**Results for point defects in crystals that contain platinum: maximum shift of a host atom, defect formation energy and outward shift of the neighbours**

For 9 point defects in crystals that contain platinum, the maximum shift of a host atom, defect formation energy and outward shift of the neighbours were calculated with PBEsol using the unnamed plane-wave code. The results are given in the table below.

| crystal | crystal structure | defect | max. shift of a host atom (Å) | defect formation energy (eV) | mean outward shift of neighbours (Å) |
|---|---|---|---|---|---|
| Pd4Pt | R-3m | Pt-on-Pd antisite (next to 9 Pd and 3 Pt), cell of 35 atoms | 0.01 | 0.01 | 0.000 |
| MnGaPt | P6_3/mmc | Ga vacancy, cell of 35 atoms | 0.93 | 1.90 | -0.151 |
| LiZnPt6 | P4/mmm | Pt vacancy (next to 2 Li, 8 Pt and 2 Zn), cell of 31 atoms | 0.09 | 1.76 | -0.041 |
| AuPt | P4/mmm | Pt vacancy, cell of 31 atoms | 0.07 | 0.72 | -0.039 |
| Pt2W | Immm | Pt-on-W antisite, cell of 27 atoms | 0.03 | -0.08 | 0.029 |
| YPt2Si2 | P4/nmm | Pt vacancy (5-fold site), cell of 29 atoms | 0.30 | 3.14 | -0.270 |
| Ni2Pt2Si3Ge | Pm | Si vacancy (next to 4 Ni, 2 Pt and 2 Si), cell of 31 atoms | 0.13 | 1.80 | 0.032 |
| NiPtSi2 | Pmc2_1 | Si-on-Ni antisite, cell of 32 atoms | 0.15 | 3.05 | 0.053 |
| PtSbAs | P2_13 | Pt-on-As antisite, cell of 48 atoms | 0.18 | 1.84 | 0.037 |

On the whole, the maximum shift of a host atom and the defect formation energy rose together: crystals whose maximum shift of a host atom was larger mostly also had a higher defect formation energy. Compared with the Pt vacancy in YPt2Si2, the Ga vacancy in MnGaPt had a larger maximum shift of a host atom (0.93 Å against 0.30 Å) but a lower defect formation energy (1.90 eV against 3.14 eV), contrary to the trend. The maximum shift of a host atom was largest for the Ga vacancy in MnGaPt (0.93 Å) and smallest for the Pt-on-Pd antisite in Pd4Pt (0.01 Å). Each defect was neutral, and its energy was computed for atoms exchanged with the pure elements.